**Maximum zone-centre phonon frequency without LO shift, band gap, minimum optical phonon frequency and mean nearest-neighbour distance across crystals that contain chlorine**

Here are maximum zone-centre phonon frequency without LO shift, band gap, minimum optical phonon frequency and mean nearest-neighbour distance for 7 crystals that contain chlorine. None of these are measured. They were calculated with LDA in CP2K 2026.2.

```
crystal	structure	max. phonon at Γ, no LO shift (cm⁻¹)	band gap (eV)	min. optical phonon at Γ (cm⁻¹)	mean nearest-neighbour distance (Å)
In3Br2Cl	P-6m2	154	0.7	32.1	3.1406
Cs2GeSnCl6	P4/mmm	250	0.0	-113.0	2.8181
InCl	Cmcm	142	0.5	26.6	2.8028
Bi2PICl2	Pmn2_1	316	0.8	27.3	2.7311
CdCl2	R-3m	234	3.1	136.7	2.6200
CuBiSbCl	P3m1	212	0.5	26.6	2.5270
ZnCdBr2Cl2	Cm	239	2.9	55.6	2.5221
```

As a rule, a higher minimum optical phonon frequency comes with a larger band gap. The rule is not strict. The tendency does not hold for In3Br2Cl and Bi2PICl2. The minimum optical phonon frequency is 32.1 cm⁻¹ for In3Br2Cl and 27.3 cm⁻¹ for Bi2PICl2. The band gap is 0.7 eV for In3Br2Cl and 0.8 eV for Bi2PICl2, so smaller for In3Br2Cl. Read the negative entries in this table as imaginary frequencies. An imaginary frequency means that the structure is not stable in this form.